Calculated band gap and volume per atom for crystals that contain nitrogen

Below you'll find band gap and volume per atom for 11 crystals that contain nitrogen. These are calculated values (PBEsol, run in VASP). Mean atomic mass is just worked out from the formula, so it isn't a computed result like the other columns.

```
crystal	structure	mean atomic mass (u)	band gap (eV)	volume per atom (Å³)
BN	wurtzite	12.4	4.95	5.9
Si3N4	Fd-3m	20.0	3.28	8.3
AlN	CsCl type	20.5	0.00	8.7
Ga3AlN4	Cm	36.5	2.22	11.1
Ga3AlN4	P1	36.5	2.34	11.1
ScAl3N4	Cmc2_1	22.7	3.61	11.3
ScAl3N4	P-43m	22.7	3.17	11.4
YAl3N4	P-1	28.2	2.37	11.7
Ga2PN	R3m	46.1	0.00	15.7
Nb2BiN	R-3m	102.2	0.00	16.5
Ga2AsN	R3m	57.1	0.00	16.9
```

Going up in mean atomic mass, the band gap mostly goes down: a higher mean atomic mass tends to come with a smaller band gap. It doesn't hold for Ga3AlN4 (P1) and AlN. With 36.5 u against 20.5 u, Ga3AlN4 (P1) has the higher mean atomic mass of the two, yet its band gap (2.34 eV) is larger than that of AlN (0.00 eV).